Table of work function and mean nearest-neighbour distance for films that contain nitrogen

The table below lists the work function and mean nearest-neighbour distance of 9 films that contain nitrogen, all of which I calculated with PBEsol in VASP 6.6.1.

```
crystal         crystal structure    film  work function (eV)  mean nearest-neighbour distance (Å)
TiVCN(110)                 P4/mmm   6.2 Å                 3.6                               2.0177
AlSnBrN2(100)               I-4m2   7.4 Å                 5.3                               2.0004
ZrHf3CN(010)                 Amm2  11.3 Å                 3.5                               2.2151
Ga2InN3(10-10)              P-3m1   8.0 Å                 4.6                               1.9649
TaNbN(11-20)                 P3m1   4.6 Å                 3.6                               2.0562
ZrTiN2(11-20)                R-3m   9.3 Å                 2.8                               2.0858
GdN(001)                rock salt  14.8 Å                 2.8                               2.3786
ZrTi4N5(001)                 Immm  15.2 Å                 3.1                               2.0639
GaBSbN(11-20)                P3m1   5.2 Å                 4.6                               1.7655
```

On the whole, the mean nearest-neighbour distance is smaller where the work function is larger. The mean nearest-neighbour distance of AlSnBrN2(100) is larger than that of GaBSbN(11-20) (2.0004 Å against 1.7655 Å), even though AlSnBrN2(100) has the larger work function (5.3 eV against 4.6 eV). The largest mean nearest-neighbour distance in the table belongs to GdN(001) (2.3786 Å), the smallest to GaBSbN(11-20) (1.7655 Å).